### Density of states near the Fermi level and work function across films that contain nickel

For 9 films that contain nickel we calculated the density of states near the Fermi level and work function with r2SCAN in the unnamed plane-wave code, and the table collects those values. One thing to keep in mind: the structures were relaxed beforehand with a different method, PBEsol.

\begin{tabular}{lrrrr}
\hline
crystal & crystal structure & film & DOS within 0.2 eV of the Fermi level (states/eV per atom) & work function (eV) \\
\hline
NiB(001) & Cmcm & 10.4 Å & 0.3 & 5.26 \\
Zn2NiPt(110) & Pmmm & 10.7 Å & 0.4 & 4.94 \\
NiPtSi(100) & I-4m2 & 9.7 Å & 0.4 & 5.10 \\
NiPdGe(100) & Pmn2\_1 & 5.9 Å & 0.6 & 4.74 \\
Ni3Sn2(100) & Pnma & 14.1 Å & 0.7 & 4.59 \\
NiPtMo(100) & Imm2 & 5.4 Å & 0.7 & 4.78 \\
LuNi4P2(001) & P4\_2/mnm & 5.3 Å & 0.9 & 4.22 \\
NiPd2RuGe2(001) & P-4m2 & 6.4 Å & 1.0 & 4.71 \\
AlGaNi4Re2(100) & C2/m & 7.1 Å & 1.2 & 4.71 \\
\hline
\end{tabular}

For work function, the two ends are NiB(001) at 5.26 eV and LuNi4P2(001) at 4.22 eV. If you sort by work function, the density of states near the Fermi level mostly goes down, so a larger work function tends to come with a lower density of states near the Fermi level.

Against the trend, AlGaNi4Re2(100) has a larger work function than LuNi4P2(001), 4.71 eV against 4.22 eV, and a density of states near the Fermi level that is higher, 1.2 states/eV per atom against 0.9 states/eV per atom. So two crystals can match in work function and still differ in density of states near the Fermi level: NiPdGe(100) and AlGaNi4Re2(100) have 4.74 eV and 4.71 eV, but 0.6 states/eV per atom and 1.2 states/eV per atom.